## Overview of basal-plane Drude plasma energy, basal-plane product of resistivity and mean free path and Fermi velocity in crystals of space group P3m1

This table lists the basal-plane Drude plasma energy, basal-plane product of resistivity and mean free path and Fermi velocity of 10 crystals of space group P3m1, as calculated with r2SCAN in the unnamed code.

\begin{tabular}{lrrr}
\hline
crystal & basal-plane Drude plasma energy (eV) & basal-plane product of resistivity and mean free path (×10⁻¹⁶ Ω m²) & mean Fermi velocity (×10⁵ m/s) \\
\hline
AgRhRu2 & 7.60 & 4.831 & 4.33 \\
CuRh & 6.37 & 6.675 & 3.52 \\
TiRuCN & 4.58 & 9.363 & 3.28 \\
Ti2AlPt & 4.27 & 10.386 & 2.71 \\
AlMoN2 & 3.57 & 12.052 & 2.35 \\
HfTiPC & 3.63 & 12.156 & 3.06 \\
Nb2CN & 3.91 & 13.082 & 3.73 \\
Ti2AlAg & 3.19 & 16.942 & 2.87 \\
AlWCN & 3.04 & 22.685 & 4.11 \\
WMoSiGe & 3.16 & 22.836 & 4.32 \\
\hline
\end{tabular}

The highest Fermi velocity in the table belongs to AgRhRu2 (4.33 ×10⁵ m/s), the lowest to AlMoN2 (2.35 ×10⁵ m/s). Across the table, knowing the basal-plane product of resistivity and mean free path of a crystal says little about its Fermi velocity. The 4 crystals that contain titanium have a mean Fermi velocity of 2.98 ×10⁵ m/s, the others one of 3.73 ×10⁵ m/s.

It remains open from these calculations whether each crystal can be made. Several of them exist only on paper.